Using VASP with PBE, mean nearest-neighbour distance and electron affinity were computed for 11 films that contain silicon, and these values make up the table below.

| crystal | crystal structure | film | mean nearest-neighbour distance (Å) | electron affinity (eV) |
|---|---|---|---|---|
| Sr2Si(010) | Pnma | 10.3 Å | 3.1150 | 2.5 |
| Lu2Si2O7(110) | C2/m | 10.6 Å | 1.7367 | 2.5 |
| MgSiN2(11-20) | P3m1 | 7.8 Å | 1.7770 | 3.1 |
| ZrSiO4(001) | I4_1/a | 5.3 Å | 1.7419 | 3.3 |
| MgSiO3(001) | C2/m | 5.6 Å | 1.6976 | 3.6 |
| ZnSiN2(11-20) | R-3m | 8.5 Å | 1.8541 | 4.1 |
| MgSiSb2(010) | Pna2_1 | 4.5 Å | 2.5885 | 4.2 |
| SiGeO4(100) | P-42_1m | 4.4 Å | 1.6810 | 4.2 |
| Zr2SiSnO8(100) | I-4m2 | 6.8 Å | 1.8578 | 4.8 |
| SiO2(010) | Cc | 13.2 Å | 1.5938 | 5.0 |
| SnSiO4(100) | P-42_1m | 6.8 Å | 1.7561 | 5.7 |

For this set, knowing electron affinity tells us little about mean nearest-neighbour distance. Reading down the column, Sr2Si(010) has the largest mean nearest-neighbour distance, 3.1150 Å, and SiO2(010) the smallest, 1.5938 Å.